Calculated volume per atom, band gap and density for crystals of space group P-3m1

Each row of the table is one of 12 crystals of space group P-3m1. The columns hold volume per atom, band gap and density. These were obtained from calculations with HSE06 in VASP.

| crystal | volume per atom (Å³) | band gap (eV) | density (g/cm³) |
|---|---|---|---|
| Al3Pt2 | 15.892 | 0.0 | 9.85 |
| Al2SbAs | 20.491 | 0.0 | 5.08 |
| SiSn | 26.984 | 0.9 | 4.52 |
| MgBe2As2 | 15.767 | 1.0 | 4.05 |
| SiGe | 21.310 | 1.1 | 3.92 |
| SrMg2Sb2 | 30.278 | 1.5 | 4.17 |
| SrZn2P2 | 20.715 | 1.5 | 4.49 |
| Bi2O3 | 15.207 | 2.0 | 10.18 |
| AlGaAg2O4 | 11.558 | 2.5 | 6.76 |
| Ba2SO | 25.759 | 3.2 | 5.20 |
| Sr2CaS3 | 26.034 | 3.4 | 3.31 |
| LaLuAl2O6 | 12.393 | 5.0 | 6.21 |

The 4 crystals that contain oxygen have a mean band gap of 3.2 eV. The other crystals have a mean band gap of 1.2 eV. The volume per atom does not follow the band gap in any clear way here.